## Films that contain lanthanum: mean nearest-neighbour distance and surface energy

Below are mean nearest-neighbour distance and surface energy of 7 films that contain lanthanum. All values were calculated with PET-OMat-S in UPET 0.3.1.

| crystal | crystal structure | film | mean nearest-neighbour distance (Å) | surface energy (J/m²) |
|---|---|---|---|---|
| LaB6(111) | Pm-3m | 7.2 Å | 1.8314 | 1.60 |
| LaZnNi(10-10) | P-62m | 6.3 Å | 2.6701 | 1.02 |
| LaIrGe3(100) | I4mm | 11.2 Å | 2.5991 | 0.92 |
| LaMgSi(110) | I4_1md | 4.6 Å | 2.7451 | 0.87 |
| LaCuO2(11-20) | R-3m | 9.6 Å | 1.9404 | 0.71 |
| LaMgAlAu(110) | F-43m | 12.7 Å | 2.9515 | 0.70 |
| La2Sb(100) | I4/mmm | 4.7 Å | 3.2199 | 0.66 |

The highest surface energy belongs to LaB6(111) (1.60 J/m²), the lowest to La2Sb(100) (0.66 J/m²). The surface energy and the mean nearest-neighbour distance tend to move in opposite directions: a higher surface energy mostly comes with a smaller mean nearest-neighbour distance. An exception: LaZnNi(10-10) has a higher surface energy than LaCuO2(11-20) (1.02 J/m² against 0.71 J/m²), while its mean nearest-neighbour distance is larger (2.6701 Å against 1.9404 Å). With almost equal surface energy (0.71 J/m² and 0.70 J/m²), LaCuO2(11-20) and LaMgAlAu(110) still differ in mean nearest-neighbour distance, at 1.9404 Å and 2.9515 Å.